### A table of crystals that contain tin and their Young's modulus and formation energy

Here are 10 crystals that contain tin with their Young's modulus and formation energy. None of these numbers were measured. They come from PET-MAD-S 1.6 calculations run in UPET.

```
crystal	Young's modulus (GPa)	formation energy (eV/atom)
Si3Sn (Fmm2)	85.5	0.22
Si9Ge2Sn (Fmm2)	100.1	0.16
Au3Sn (Imm2)	32.3	0.02
Ta2SnPbS4 (P-3m1)	69.5	-1.00
SrSn2 (P4_332)	14.6	-0.43
Si21Ge2Sn (Cmm2)	106.5	0.14
Cu3Au2PdSn6 (R3)	69.0	-0.12
Si21GeSn2 (Cmm2)	100.8	0.16
Sn3N4 (P31c)	123.5	0.20
Zn3Sn2PbAs5P (I2_12_12_1)	81.0	-0.21
```

The formation energy and the Young's modulus tend to rise together. Where the formation energy is higher, the Young's modulus is usually higher too. Not every crystal fits. Si3Sn has a higher formation energy than Si21Ge2Sn, 0.22 eV/atom against 0.14 eV/atom. Yet its Young's modulus is lower, 85.5 GPa against 106.5 GPa. A further case involves Au3Sn and Ta2SnPbS4. With a formation energy of 0.02 eV/atom, Au3Sn is ahead of Ta2SnPbS4, which has -1.00 eV/atom. But the Young's modulus of Au3Sn comes to 32.3 GPa, and that of Ta2SnPbS4 to 69.5 GPa. So the Young's modulus of Au3Sn is lower. The formation energy ranges from -1.00 eV/atom for Ta2SnPbS4 up to 0.22 eV/atom for Si3Sn. Split the table in two. The 4 crystals that contain silicon average 0.17 eV/atom in formation energy, the rest -0.26 eV/atom.